## Crystals of space group I-4 compared by density, band gap and mean nearest-neighbour distance

Below are 13 crystals of space group I-4 with their density, band gap and mean nearest-neighbour distance. The values come from PBEsol calculations in GPAW. The mean atomic mass needs no calculation beyond the formula itself.

| crystal | density (g/cm³) | band gap (eV) | mean nearest-neighbour distance (Å) | mean atomic mass (u) |
|---|---|---|---|---|
| GeSnO4 | 3.783 | 2.801 | 1.80 | 42.6 |
| ZnCdGe2P4 | 4.426 | 0.998 | 2.36 | 55.9 |
| LiGa2AgTe4 | 5.376 | 1.036 | 2.65 | 95.6 |
| LiGa2AgSe4 | 4.961 | 1.181 | 2.46 | 71.3 |
| TlCuSn2P4 | 5.572 | 0.000 | 2.38 | 78.7 |
| GaTlCu2S4 | 5.457 | 0.000 | 2.32 | 66.2 |
| Al4AsP3O16 | 2.333 | 5.015 | 1.61 | 22.2 |
| Ga4SiGeS2 | 4.192 | 0.969 | 2.41 | 55.5 |
| In2CuTe4 | 6.202 | 0.000 | 2.62 | 114.8 |
| Al2AsPO8 | 2.490 | 4.684 | 1.64 | 24.0 |
| Sr2WTeO8 | 5.872 | 3.046 | 1.93 | 51.2 |
| Li2GaInTe4 | 4.755 | 1.617 | 2.67 | 88.6 |
| CsAs4F13 | 3.772 | 5.251 | 1.89 | 37.8 |

The extremes of density are In2CuTe4 with 6.202 g/cm³ and Al4AsP3O16 with 2.333 g/cm³. There is a general tendency for the density to increase with the mean atomic mass. Compare Li2GaInTe4 with Sr2WTeO8: the mean atomic mass is 88.6 u and 51.2 u respectively, so Li2GaInTe4 has the higher mean atomic mass, yet its density is lower (4.755 g/cm³ against 5.872 g/cm³). Although the atoms of Li2GaInTe4 are heavier, it is the less dense of the two because they take up more room: 30.9 Å³ per atom against 14.5 Å³ for Sr2WTeO8. For the 3 crystals that contain arsenic, the mean density is 2.865 g/cm³. The remaining crystals give 5.060 g/cm³.